# On the ionisation energy, surface energy, band gap and electron affinity of films with (11-20) faces that contain selenium

We calculated the ionisation energy, surface energy, band gap and electron affinity of 9 films with (11-20) faces that contain selenium with PBE, using GPAW, and the results are given below.

<table>
<tr><th>crystal</th><th>crystal structure</th><th>film</th><th>ionisation energy (eV)</th><th>surface energy (J/m²)</th><th>band gap (eV)</th><th>electron affinity (eV)</th></tr>
<tr><td>CdSe(11-20)</td><td>NiAs type</td><td>10.2 Å</td><td>5.576</td><td>0.202</td><td>0.7</td><td>4.840</td></tr>
<tr><td>ZnHgSeS(11-20)</td><td>R3m</td><td>6.2 Å</td><td>5.725</td><td>0.258</td><td>1.3</td><td>4.425</td></tr>
<tr><td>GeSnTeSe(11-20)</td><td>R3m</td><td>10.6 Å</td><td>4.664</td><td>0.275</td><td>0.5</td><td>4.128</td></tr>
<tr><td>ZnHgSe2(11-20)</td><td>P3m1</td><td>4.2 Å</td><td>5.837</td><td>0.111</td><td>2.0</td><td>3.878</td></tr>
<tr><td>ZnCd2TeSe2(11-20)</td><td>P3m1</td><td>4.4 Å</td><td>5.642</td><td>0.203</td><td>2.0</td><td>3.671</td></tr>
<tr><td>SnPb2Se2S(11-20)</td><td>P3m1</td><td>4.3 Å</td><td>4.694</td><td>0.145</td><td>1.4</td><td>3.293</td></tr>
<tr><td>MgZnSeS(11-20)</td><td>P3m1</td><td>4.1 Å</td><td>6.321</td><td>0.348</td><td>3.1</td><td>3.238</td></tr>
<tr><td>BeSe(11-20)</td><td>wurtzite</td><td>11.0 Å</td><td>6.029</td><td>0.431</td><td>3.1</td><td>2.903</td></tr>
<tr><td>RbLuSe2(11-20)</td><td>R-3m</td><td>4.2 Å</td><td>5.028</td><td>0.310</td><td>2.5</td><td>2.543</td></tr>
</table>

With almost equal electron affinity (3.293 eV for SnPb2Se2S(11-20), 3.238 eV for MgZnSeS(11-20)), the two differed clearly in band gap, at 1.4 eV and 3.1 eV. Crystals with a larger electron affinity mostly had a smaller band gap. One exception was ZnHgSe2(11-20): its electron affinity was larger than that of SnPb2Se2S(11-20) (3.878 eV against 3.293 eV), yet its band gap was larger (2.0 eV against 1.4 eV).